Table of surface energy, minimum direct gap and ionisation energy for films that contain antimony

The calculations covered 7 films that contain antimony. They were done in GPAW 26.7.0 with r2SCAN. The table records the surface energy, minimum direct gap and ionisation energy for each.

| crystal | crystal structure | film | surface energy (J/m²) | minimum direct gap (eV) | ionisation energy (eV) |
|---|---|---|---|---|---|
| In3SbAs2(100) | I-4m2 | 6.6 Å | 0.55 | 0.9 | 4.89 |
| Al2GaSbAs2(100) | I-4m2 | 8.4 Å | 0.70 | 1.3 | 5.13 |
| AlIn2SbP2(010) | Imm2 | 8.6 Å | 0.67 | 1.0 | 4.82 |
| ZrCoSb(110) | half-Heusler | 8.6 Å | 1.86 | 0.3 | 4.05 |
| GaAlSb2(010) | Pmc2_1 | 22.5 Å | 0.57 | 0.9 | 4.81 |
| Al6SbAs3P2(010) | Cm | 18.2 Å | 0.78 | 1.8 | 5.35 |
| In3Sb2As(010) | Imm2 | 20.3 Å | 0.45 | 0.4 | 4.80 |

Minimum direct gap and ionisation energy tended to rise together. A larger minimum direct gap usually came with a higher ionisation energy. AlIn2SbP2(010) went against this. Its minimum direct gap was larger than that of In3SbAs2(100) (1.0 eV against 0.9 eV). Yet its ionisation energy was lower: 4.82 eV against 4.89 eV. The minimum direct gap was largest for Al6SbAs3P2(010) (1.8 eV) and smallest for ZrCoSb(110) (0.3 eV).